### Calculated minimum direct gap and electron affinity of films that contain nitrogen

Here the calculated minimum direct gap and electron affinity are shown for 8 films that contain nitrogen. The values come from RPBE calculations carried out in GPAW. The crystal structures used here were relaxed beforehand with PBEsol.

```
crystal              crystal structure                    film  minimum direct gap (eV)  electron affinity (eV)
GaInN2(010)                         Cm                   6.7 Å                     1.03                   4.367
GaInAsN(11-20)                    P3m1                   7.2 Å                     0.54                   4.221
AlGa3In2N6(10-10)                 P31m                  14.8 Å                     1.34                   3.925
InAlN2(110)                     P4/mmm                   8.8 Å                     1.68                   3.045
Sc2GaN3(10-10)                   P-3m1                  10.8 Å                     1.32                   3.018
Ca2IN(11-20)                      R-3m                   7.5 Å                     1.34                   1.984
Sc2Al5Ga3N10(11-20)                  –  8 Å, Sc at the surface                     2.32                   1.936
BaCSNCl(010)                    P2_1/m                   9.1 Å                     4.16                   1.561
```

At 4.16 eV, the minimum direct gap of BaCSNCl(010) is the largest in this set, while GaInAsN(11-20) has the smallest minimum direct gap, 0.54 eV. In this table, a larger electron affinity mostly goes along with a smaller minimum direct gap. This does not hold for AlGa3In2N6(10-10) and Sc2GaN3(10-10). Although AlGa3In2N6(10-10) has the larger electron affinity of the two (3.925 eV against 3.018 eV), its minimum direct gap is larger, at 1.34 eV against 1.32 eV. Among the crystals, 4 contain indium. Their mean minimum direct gap is 1.15 eV, compared with 2.29 eV for the remaining ones.